**Calculated mean nearest-neighbour distance and density for crystals that contain sulfur**

With PBE in VASP, we calculate the mean nearest-neighbour distance and density of 11 crystals that contain sulfur and list them below. We obtain the mean atomic mass from the formula alone, not from the calculations.

```
crystal       structure  mean atomic mass (u)  mean nearest-neighbour distance (Å)  density (g/cm³)
Pd2Pt2Te2SeS       P3m1                   121                                 2.69            9.961
CdPb3Te2S2       P4/mmm                   132                                 3.08            7.286
Sn2Pb3SeS4          R3m                   107                                 2.96            6.596
ZrHfW2S8           C2/m                    74                                 2.46            6.042
CdPbS2             P3m1                    96                                 2.64            5.184
Mn2SeS             C2/m                    55                                 2.59            5.037
ZnCo2S4          spinel                    44                                 2.28            4.632
Zn6TeS5              Cm                    57                                 2.38            4.352
AlGaIn2S6            Cm                    52                                 2.41            3.973
KCrSeS              R3m                    51                                 2.66            3.775
TaSbS5             Cmcm                    66                                 2.38            3.100
```

On the whole, the crystals with the larger mean nearest-neighbour distance also have the higher mean atomic mass. KCrSeS and TaSbS5 break the tendency. The mean nearest-neighbour distance is larger for KCrSeS (2.66 Å, against 2.38 Å), while the mean atomic mass is lower for KCrSeS (51 u, against 66 u).